Table of lattice parameter a, Young's modulus and bulk modulus for crystals of space group Pmm2 that contain antimony

This table contains 7 crystals of space group Pmm2 that contain antimony with their lattice parameter a, Young's modulus and bulk modulus, calculated with MACE-MPA-0+D3(BJ) in MACE.

| crystal | a (Å) | Young's modulus (GPa) | bulk modulus (GPa) |
|---|---|---|---|
| TaNb3Sb4 | 3.673 | 194.9 | 168.1 |
| Al2Ga4Sb3P3 | 4.052 | 87.9 | 70.8 |
| Al2In2Sb3P | 4.360 | 58.1 | 56.8 |
| Al2GaInSb4 | 4.402 | 60.7 | 54.5 |
| Al3In3Sb5As | 4.410 | 55.9 | 53.8 |
| AlGaIn2Sb3As | 4.370 | 56.4 | 52.5 |
| Ga2In2Sb3As | 4.379 | 54.9 | 50.0 |

Lattice parameter a: maximum 4.410 Å for Al3In3Sb5As, minimum 3.673 Å for TaNb3Sb4. A larger lattice parameter a mostly goes with a lower bulk modulus. One exception: lattice parameter a is 4.402 Å for Al2GaInSb4 and 4.370 Å for AlGaIn2Sb3As, while bulk modulus is 54.5 GPa for Al2GaInSb4 and 52.5 GPa for AlGaIn2Sb3As, so the bulk modulus of Al2GaInSb4 is higher despite its larger lattice parameter a. For the 3 entries that contain arsenic, the mean lattice parameter a is 4.386 Å. It is 4.122 Å for all other entries.